### Results for crystals of space group C2 that contain oxygen, effective electron mass, lattice parameter c and formation energy

Here are calculated values for 8 crystals of space group C2 that contain oxygen, covering effective electron mass, lattice parameter c and formation energy, obtained with WC using SIESTA 5.4.2. The mean atomic mass in the table is not a calculated result but follows directly from the formula. Keep in mind that this kind of calculation says nothing about whether every one of these crystals can be made. Some are known only on paper.

```
crystal        electron mass (mₑ)  c (Å)  mean atomic mass (u)  formation energy (eV/atom)
Ge3Se2O4                    0.280  5.718                  48.9                     −0.9385
ScInGe2O7                   0.354  4.941                  37.9                     −2.1660
Zr2HfTiS6O2                 0.381  6.947                  52.8                     −1.7762
MgSc4HfIn2O12               0.496  5.764                  40.2                     −2.8906
ScInSi2O7                   0.525  4.706                  29.8                     −2.8310
Zr2HfTiSO7                  0.859  5.849                  46.1                     −3.0885
Cu4SiCO6                    0.922  5.690                  32.5                     −0.9751
Li2TaNbO6                   1.681  5.053                  38.4                     −2.7898
```

Looking at the lattice parameter c, the extremes are Zr2HfTiS6O2 at 6.947 Å and ScInSi2O7 at 4.706 Å. As a rough rule in this table, the lattice parameter c is larger for crystals whose mean atomic mass is higher, although not every pair follows it. One pair that goes against the trend is Ge3Se2O4 and MgSc4HfIn2O12. The mean atomic mass is 48.9 u for Ge3Se2O4 and 40.2 u for MgSc4HfIn2O12, while the lattice parameter c is 5.718 Å and 5.764 Å, so the lattice parameter c of Ge3Se2O4 is smaller despite its higher mean atomic mass. Averaged over the 3 entries that contain hafnium, the lattice parameter c is 6.187 Å, while the remaining crystals average 5.222 Å.